Density, mean nearest-neighbour distance, formation energy and minimum optical phonon frequency of crystals that contain caesium from calculation

We calculated the density, mean nearest-neighbour distance, formation energy and minimum optical phonon frequency of 10 crystals that contain caesium with PBE in VASP. The results are collected in the table.

| crystal | density (g/cm³) | mean nearest-neighbour distance (Å) | formation energy (eV/atom) | min. optical phonon at Γ (cm⁻¹) |
|---|---|---|---|---|
| CsNbO3 (Amm2) | 4.702 | 2.0917 | -2.44 | 71.1 |
| CsLaCl4 (R-3m) | 3.298 | 2.9703 | -2.31 | 40.7 |
| Cs2ClF (R-3m) | 3.729 | 3.2197 | -2.30 | 42.3 |
| CsBa2AsBr2 (P-6m2) | 4.176 | 3.4545 | -1.63 | 28.3 |
| Cs2ZrWCl6 (P-3m1) | 4.270 | 2.7650 | -1.34 | -206.4 |
| CsTlIBr (P4/mmm) | 4.536 | 3.5807 | -1.26 | -44.0 |
| Cs2InAuBr6 (I4/mmm) | 4.620 | 2.8747 | -1.17 | -30.1 |
| Cs2TaNbS6 (Fm-3m) | 5.058 | 2.6679 | -0.95 | -147.7 |
| Cs2PdAs2 (Cmcm) | 4.872 | 2.9328 | -0.53 | 31.1 |
| Cs3NaH4 (Pmmm) | 3.076 | 2.9200 | -0.09 | -338.0 |

- The highest minimum optical phonon frequency belongs to CsNbO3 (71.1 cm⁻¹). The lowest belongs to Cs3NaH4 (-338.0 cm⁻¹).
- The minimum optical phonon frequency and the formation energy tend to run in opposite directions: a higher minimum optical phonon frequency usually comes with a lower formation energy.
- Cs2PdAs2 does not follow this tendency: its minimum optical phonon frequency is higher than that of Cs2ZrWCl6 (31.1 cm⁻¹ compared with -206.4 cm⁻¹), yet its formation energy is higher (-0.53 eV/atom compared with -1.34 eV/atom).

A negative frequency in this table stands for an imaginary phonon mode, which shows that the structure as listed is not stable.